The following table contains calculated density and bulk modulus for 10 crystals that contain platinum. All calculations used rVV10 and were run in the unnamed code.

```
crystal           density (g/cm³)  bulk modulus (GPa)
PdPtSe4O10 (P-1)             5.44                  28
HfPtSe4 (P2/m)               7.91                  38
PtSn3Se8 (P-3m1)             6.41                  39
PtSn3S8 (P-3m1)              4.99                  41
HfPtS4 (P2/m)                6.59                  41
PdPtTe4O10 (P-1)             6.61                  46
PtSn3Te8 (P-3m1)             7.03                  47
PtSeS (Cm)                   8.27                  53
Pt3TeSe5 (R3)                9.04                  53
PtSeO (P3m1)                10.18                  86
```

There is a broad tendency for the bulk modulus to increase with the density: entries with a higher density mostly show a higher bulk modulus. A comparison of HfPtSe4 and PtSn3S8 runs against this tendency. HfPtSe4 has the higher density of the two (7.91 g/cm³ against 4.99 g/cm³), while its bulk modulus (38 GPa) is lower than that of PtSn3S8 (41 GPa). The values PtSn3S8 41 GPa, PtSn3Se8 39 GPa, PtSn3Te8 47 GPa show that the bulk modulus changes non-monotonically as the varying element descends its group. The bulk modulus ranges from 28 GPa for PdPtSe4O10 to 86 GPa for PtSeO.